Sheets that contain hafnium: effective electron mass and minimum direct gap

Below are the effective electron mass and minimum direct gap for 6 sheets that contain hafnium, calculated with r2SCAN as implemented in VASP 6.6.1. The crystal structures were relaxed beforehand with PBE+D3(BJ).

```
crystal              form  electron mass (mₑ)  minimum direct gap (eV)
Zr2Hf2Se3S5  single layer               0.395                    1.012
HfSn2S6          2 layers               0.623                    1.743
HfSeS            3 layers               0.411                    1.840
HfIN         single layer               0.661                    2.550
Hf2TiSnS8        2 layers               0.379                    1.038
HfS2             2 layers               0.446                    2.379
```

On the whole, a larger effective electron mass goes along with a larger minimum direct gap in this set. This does not hold for Zr2Hf2Se3S5 and Hf2TiSnS8: the effective electron mass of Zr2Hf2Se3S5 is larger (0.395 mₑ compared with 0.379 mₑ), but its minimum direct gap is smaller, 1.012 eV against 1.038 eV.